**Crystals of space group Cmcm compared by volume per atom, formation energy and minimum direct gap**

For 11 crystals of space group Cmcm, the volume per atom, formation energy and minimum direct gap were calculated with rVV10 using the unnamed plane-wave code, and the results are collected below.

```
crystal  volume per atom (Å³)  formation energy (eV/atom)  minimum direct gap (eV)
LiC2N3                   11.2                      −0.192                    3.964
AgC2N3                   14.1                       0.320                    2.971
Pb3SO6                   18.3                      −1.407                    2.492
CuC2N3                   13.4                       0.241                    2.284
AuC2N3                   14.2                       0.340                    2.182
ZnS                      19.2                      −0.535                    1.761
Pb3SeO6                  19.5                      −1.086                    1.676
GeS                      21.5                      −0.388                    1.070
Pb3TeO6                  20.8                      −1.099                    0.875
PbSe                     29.9                      −0.528                    0.716
SnS                      25.4                      −0.605                    0.695
```

The volume per atom mostly falls as the minimum direct gap rises. It does not hold for AgC2N3 and CuC2N3. Here the crystal with the larger minimum direct gap, AgC2N3 (2.971 eV against 2.284 eV), is also the one whose volume per atom is larger (14.1 Å³ against 13.4 Å³). In the series CuC2N3 13.4 Å³, AgC2N3 14.1 Å³, AuC2N3 14.2 Å³, only one element changes, moving down its group, and the volume per atom goes up at every step.